## Density of states near the Fermi level, work function and mean nearest-neighbour distance of films that contain oxygen

The density of states near the Fermi level, work function and mean nearest-neighbour distance tabulated here were calculated for 6 films that contain oxygen. The calculations used PBEsol and were run in VASP.

```
crystal           crystal structure                     film  DOS within 0.2 eV of the Fermi level (states/eV per atom)  work function (eV)  mean nearest-neighbour distance (Å)
TaWO4(110)                   I4_1md                    7.4 Å                                                       0.23                 4.9                                1.946
NbO2(100)                      C2/m                    6.1 Å                                                       0.53                 2.8                                1.907
V3Mo3S2O10(010)                   –   10 Å, S at the surface                                                       0.71                 5.1                                1.951
Ir3RuO8(010)                   Cmmm                    9.5 Å                                                       0.73                 5.8                                1.943
V3Mo3Se2O10(010)                  –  10 Å, Se at the surface                                                       0.78                 5.0                                1.978
NaO2(010)                         –    8 Å, O at the surface                                                       1.16                 4.8                                1.664
```

The density of states near the Fermi level and the mean nearest-neighbour distance do not appear to be related in any consistent way here. At 1.16 states/eV per atom, the density of states near the Fermi level of NaO2(010) exceeds that of every other entry, and at 0.23 states/eV per atom, the density of states near the Fermi level of TaWO4(110) is below all the rest.